The 12 films that contain aluminium in the table come with their electron affinity, mean nearest-neighbour distance, ionisation energy and band gap. These are r2SCAN results from the unnamed code.

```
crystal,crystal structure,film,electron affinity (eV),mean nearest-neighbour distance (Å),ionisation energy (eV),band gap (eV)
Al2SiGeO7(010),Cm,7.8 Å,4.05,1.713,7.7,3.63
Al2GaInN4(100),I-4,4.5 Å,3.45,1.805,4.6,1.15
AlBiO3(11-20),R-3,5.0 Å,2.83,1.892,6.1,3.24
YAl6In2N9(11-20),–,"10 Å, Y at the surface",2.21,1.904,4.1,1.87
NaAlO2(11-20),R-3m,7.2 Å,1.56,1.955,5.1,3.53
Al2PN(11-20),P3m1,7.0 Å,3.51,1.956,5.5,1.97
Zn7Al7As2P5S7(11-20),–,"13 Å, As at the surface",3.85,2.304,6.0,2.16
AlP(11-20),wurtzite,13.5 Å,3.82,2.341,6.0,2.15
AlGaInP3(110),C222_1,5.3 Å,3.42,2.364,4.7,1.26
Li3AlGa2Se3S3(010),Cm,11.0 Å,3.48,2.373,6.0,2.54
AlAgSe2(110),I-42d,10.7 Å,3.90,2.420,6.0,2.14
Al4GaSb5(100),Imm2,8.7 Å,4.04,2.651,5.0,1.00
```

Crystals with a higher ionisation energy mostly have a larger band gap as well. Compare AlP(11-20) (ionisation energy 6.0 eV, band gap 2.15 eV) with NaAlO2(11-20) (ionisation energy 5.1 eV, band gap 3.53 eV). Here the crystal with the higher ionisation energy has the smaller band gap.

The comparison of Al4GaSb5(100) with YAl6In2N9(11-20) gives one more exception. Here Al4GaSb5(100) has the higher ionisation energy of the two, at 5.0 eV compared with 4.1 eV. But Al4GaSb5(100) has a smaller band gap, at 1.00 eV compared with 1.87 eV for YAl6In2N9(11-20). Among the entries, 3 contain oxygen. Their band gap averages 3.47 eV, while the other crystals average 1.80 eV.